## Calculated density of states near the Fermi level and mean nearest-neighbour distance of films that contain hafnium

Calculated values (r2SCAN+rVV10, the unnamed code) of the density of states near the Fermi level and mean nearest-neighbour distance are listed for 6 films that contain hafnium.

```
crystal,crystal structure,film,DOS within 0.2 eV of the Fermi level (states/eV per atom),mean nearest-neighbour distance (Å)
Hf2TiC3(110),I4/mmm,9.1 Å,0.14,2.197
HfNi3(0001),R-3m,19.0 Å,0.26,2.515
ZrHfTiN3(010),Imm2,6.7 Å,0.32,2.152
HfTiSi2Ge2(110),F222,10.7 Å,0.42,2.554
Hf2TaSi2(100),P4/mbm,13.6 Å,0.63,2.570
Hf2Cd(001),I4/mmm,20.6 Å,0.94,3.049
```

Density of states near the Fermi level: maximum 0.94 states/eV per atom (Hf2Cd(001)), minimum 0.14 states/eV per atom (Hf2TiC3(110)). Crystals with a higher density of states near the Fermi level mostly have a larger mean nearest-neighbour distance as well. ZrHfTiN3(010) and Hf2TiC3(110) go against this. ZrHfTiN3(010) has the higher density of states near the Fermi level (0.32 states/eV per atom against 0.14 states/eV per atom), yet its mean nearest-neighbour distance is smaller: 2.152 Å against 2.197 Å.